# Electron affinity and ionisation energy of single layers that contain chlorine from calculation

The table below collects the calculated electron affinity and ionisation energy of 15 single layers that contain chlorine, obtained with HSE06 in VASP. The structures used here had been relaxed beforehand with PBEsol.

| crystal | electron affinity (eV) | ionisation energy (eV) |
|---|---|---|
| VCl3 | 5.05 | 7.88 |
| VCrCl6 | 4.95 | 7.83 |
| ZnCl2 | 2.46 | 8.74 |
| CaMgCl4 | 1.93 | 9.15 |
| MgCl2 | 1.69 | 9.20 |
| LiBiCl4 | 4.23 | 8.09 |
| BiSbCl6 | 4.04 | 7.74 |
| LuCl3 | 2.50 | 9.36 |
| CuTe2Cl | 3.96 | 5.85 |
| CuBiCl4 | 3.88 | 6.20 |
| ScCl3 | 3.56 | 9.09 |
| Bi2PICl2 | 3.66 | 5.56 |
| PbCl2 | 3.87 | 7.91 |
| ZnCdCl4 | 3.02 | 8.74 |
| NiCl2 | 3.84 | 7.97 |

At the top of the range in electron affinity stands VCl3 with 5.05 eV, while MgCl2, with 1.69 eV, sits at the bottom. A larger electron affinity is, for the most part, accompanied by a lower ionisation energy. One exception is LiBiCl4: its electron affinity is larger than that of Bi2PICl2 (4.23 eV against 3.66 eV), yet its ionisation energy, 8.09 eV, is higher than that of Bi2PICl2, 5.56 eV. Another counterexample involves VCl3 and CuTe2Cl. The electron affinity of VCl3 is larger, at 5.05 eV against 3.96 eV for CuTe2Cl, whereas its ionisation energy, 7.88 eV, is higher than that of CuTe2Cl, 5.85 eV. Despite almost equal electron affinities, 3.88 eV for CuBiCl4 and 3.84 eV for NiCl2, the two differ clearly in ionisation energy: 6.20 eV against 7.97 eV.